This table lists the maximum atomic spin moment and formation energy of 9 crystals of four elements, calculated with PBE in Quantum ESPRESSO 7.5.

| crystal | structure | max. spin moment of an atom (μB) | formation energy (eV/atom) |
|---|---|---|---|
| Ba3Ti2TaO9 | P4/mmm | 0.17 | -3.05 |
| HfTi2PbO6 | R32 | 0.51 | -2.48 |
| NbRuPb2O6 | I4/m | 0.61 | -1.57 |
| Sr3TiRu2O9 | Cmmm | 1.00 | -2.24 |
| ZrRuSn2O6 | R3m | 1.06 | -1.63 |
| Hf2VMoN4 | P4mm | 1.23 | -1.12 |
| CsYMn2O6 | P-6m2 | 2.39 | -1.80 |
| AlInFe2Cu2 | P-6m2 | 2.45 | 0.08 |
| Mn2GaAg4Si | R-3m | 3.92 | 0.18 |

Mn2GaAg4Si comes out on top for maximum atomic spin moment with 3.92 μB, while Ba3Ti2TaO9 sits at the bottom with 0.17 μB. There is a general tendency here: the formation energy is mostly higher where the maximum atomic spin moment is larger. Compare CsYMn2O6 with NbRuPb2O6. Although the maximum atomic spin moment of CsYMn2O6 is larger (2.39 μB against 0.61 μB), its formation energy is lower, at -1.80 eV/atom against -1.57 eV/atom. The 6 crystals that contain oxygen have a mean maximum atomic spin moment of 0.96 μB, the others one of 2.53 μB.